# Calculated Poisson's ratio, transverse speed of sound and longitudinal speed of sound for crystals that contain tantalum

10 crystals that contain tantalum were calculated with PET-OMat-S in UPET. The table gives their Poisson's ratio, transverse speed of sound and longitudinal speed of sound. Unlike the other columns, mean atomic mass follows directly from the formula. These results say nothing about whether each crystal can be made. Some exist only on paper so far.

| crystal | structure | mean atomic mass (u) | Poisson's ratio | transverse speed of sound (km/s) | longitudinal speed of sound (km/s) |
|---|---|---|---|---|---|
| TaVO4 | Pmmm | 49.3 | 0.32 | 3.3 | 6.538 |
| TiTaPb2O6 | Pmm2 | 73.9 | 0.29 | 2.8 | 5.162 |
| Ti2TaCo3 | Cm | 75.6 | 0.38 | 2.2 | 4.940 |
| Ta2NbC3 | C2/c | 81.8 | 0.26 | 3.8 | 6.680 |
| TaNbP2 | P-6m2 | 84.0 | 0.24 | 3.7 | 6.384 |
| Hf2TaNbC4 | C2/m | 84.9 | 0.22 | 3.9 | 6.538 |
| TaMnFe | Amm2 | 97.2 | 0.33 | 2.5 | 4.967 |
| TaRe2WP4 | Amm2 | 107.6 | 0.28 | 3.0 | 5.470 |
| TaCoCuIr | Pmmm | 123.9 | 0.30 | 2.7 | 5.020 |
| TaNbSb2 | Imm2 | 129.3 | 0.30 | 2.5 | 4.604 |

Ta2NbC3 has the highest longitudinal speed of sound in the table, 6.680 km/s, and TaNbSb2 the lowest, 4.604 km/s. The transverse speed of sound and the longitudinal speed of sound tend to increase together across the table. Compare TaNbP2 with TaVO4: transverse speed of sound 3.7 km/s and 3.3 km/s, longitudinal speed of sound 6.384 km/s and 6.538 km/s. Here the higher transverse speed of sound comes with the lower longitudinal speed of sound. The 4 crystals that contain niobium have a mean longitudinal speed of sound of 6.051 km/s, the others one of 5.349 km/s.